Calculated electron affinity, ionisation energy and minimum direct gap of 11 films that contain tellurium (WC, GPAW). Before these calculations, each structure was relaxed with PBE.

| crystal | crystal structure | film | electron affinity (eV) | ionisation energy (eV) | minimum direct gap (eV) |
|---|---|---|---|---|---|
| TeO2(010) | P2_12_12_1 | 10.2 Å | 3.0 | 5.83 | 2.938 |
| ZnTe(110) | zinc blende | 6.5 Å | 3.5 | 5.29 | 1.817 |
| Tl6TeO6(0001) | R-3 | 11.2 Å | 2.6 | 4.29 | 1.743 |
| CdTe(10-10) | wurtzite | 4.0 Å | 3.7 | 5.44 | 1.688 |
| MgZn2CdTe4(010) | Cm | 11.2 Å | 3.8 | 5.38 | 1.617 |
| Pb2TeS(11-20) | R-3m | 8.9 Å | 3.6 | 4.80 | 1.230 |
| GaAuTeS(11-20) | R3m | 8.5 Å | 4.2 | 5.32 | 1.107 |
| BiSbTe2Se(010) | Cm | 8.5 Å | 3.9 | 4.85 | 1.066 |
| GeSn2Te2Se(11-20) | P3m1 | 8.7 Å | 3.9 | 4.69 | 0.838 |
| Ge2Sb2Te5(010) | Cm | 12.2 Å | 4.0 | 4.52 | 0.593 |
| InTe(100) | I4/mcm | 12.9 Å | 4.7 | 4.98 | 0.337 |

Where the electron affinity is larger, the minimum direct gap is mostly smaller. GaAuTeS(11-20) is an exception: its electron affinity is larger than that of GeSn2Te2Se(11-20) (4.2 eV against 3.9 eV), yet its minimum direct gap is larger (1.107 eV against 0.838 eV). At 2.938 eV, the minimum direct gap of TeO2(010) is the largest minimum direct gap in the table. At 0.337 eV, that of InTe(100) is the smallest minimum direct gap.